# Crystals that contain phosphorus, calculated minimum direct gaps

Calculations with PBEsol in ABINIT gave the minimum direct gaps shown here. The set covers 11 crystals that contain phosphorus. The input structures had been relaxed with PBE first. The mean atomic mass is not a calculated result. It follows from the formula.

```
crystal            minimum direct gap (eV)  mean atomic mass (u)
Cs2Na2PBr (P4mm)                      0.34                 70.45
BP (zinc blende)                      3.35                 20.89
K2Zn3P2I2 (Ima2)                      2.38                 65.56
B6P (R-3m)                            2.42                 13.69
NiSi3P4 (I-42m)                       0.48                 33.36
GaP (zinc blende)                     1.49                 50.35
Mg3P2O8 (P2_1/c)                      5.09                 20.22
AlP (zinc blende)                     2.98                 28.98
K2Zn3P2Br2 (Ima2)                     2.19                 55.12
K2Na2PBr (P4mm)                       0.18                 39.18
InP (zinc blende)                     0.34                 72.90
```

The minimum direct gap spans from 0.18 eV for K2Na2PBr to 5.09 eV for Mg3P2O8. A higher mean atomic mass usually goes with a smaller minimum direct gap in this table. Not all pairs follow the trend. K2Zn3P2I2 has a higher mean atomic mass than NiSi3P4 (65.56 u vs. 33.36 u). Its minimum direct gap is larger, though: 2.38 eV vs. 0.48 eV. The 3 crystals that contain bromine have a mean minimum direct gap of 0.90 eV. The rest average 2.32 eV.